Table of Young's modulus and Debye temperature for crystals that contain gallium

Listed here are 15 crystals that contain gallium together with their Young's modulus and Debye temperature, each obtained from a PET-OMat-S calculation in UPET.

| crystal | structure | Young's modulus (GPa) | elastic Debye temperature (K) |
|---|---|---|---|
| MnGa2O4 | spinel | 131 | 444.8 |
| GaInPt | half-Heusler | 59 | 177.7 |
| Ga2Ni9Ge | P-3m1 | 206 | 437.2 |
| Ce2GaSb4As | I4mm | 57 | 191.6 |
| AlGaAsN | I2_12_12_1 | 155 | 472.8 |
| Mn2GaCo4Si | P4/nmm | 257 | 519.5 |
| Ga4Ni3 | C2/m | 86 | 280.9 |
| Al5GaP2N4 | P31m | 191 | 668.9 |
| SrGaSi | Pmma | 82 | 321.3 |
| ScAl2GaN4 | Cm | 207 | 658.4 |
| V3Ga3N8 | Pm | 121 | 458.9 |
| BaGa3Cu | I4mm | 70 | 249.1 |
| GaInAg2Te4 | Ama2 | 31 | 149.2 |
| Al3GaB2As4P2 | Cm | 126 | 446.7 |
| Ga2SbP | P-4m2 | 89 | 309.0 |

Crystals with a higher Young's modulus mostly also have a higher Debye temperature. Not every pair follows the pattern. For Ga2Ni9Ge and V3Ga3N8, the Young's moduli are 206 GPa and 121 GPa, so Ga2Ni9Ge has the higher Young's modulus, yet the Debye temperatures are 437.2 K and 458.9 K, and the Debye temperature of Ga2Ni9Ge is the lower one.